## Crystals that contain tellurium: calculated band gap, formation energy and mean nearest-neighbour distance

This table contains 6 crystals that contain tellurium. Their band gap, formation energy and mean nearest-neighbour distance were computed in SIESTA with LDA. It should be kept in mind that the mean atomic mass is given by the formula alone.

| crystal | band gap (eV) | formation energy (eV/atom) | mean atomic mass (u) | mean nearest-neighbour distance (Å) |
|---|---|---|---|---|
| Al4TeSeS2 (P3m1) | 0.234 | -0.704 | 47.3 | 2.436 |
| Zn3CdTe2Se2 (P3m1) | 0.000 | -0.350 | 90.2 | 2.528 |
| AlCd2AgTe4 (I-42m) | 0.952 | -0.265 | 108.8 | 2.676 |
| GeAs2Te2S2 (R3m) | 0.000 | -0.045 | 77.4 | 2.700 |
| WMo3Te8 (Imm2) | 0.658 | -0.165 | 124.4 | 2.718 |
| SnSb2Te4 (R-3m) | 0.000 | -0.177 | 124.7 | 3.056 |

No clear relation between the formation energy and the band gap is seen in this table.

Calculated with LDA, band gaps usually come out smaller than measured ones.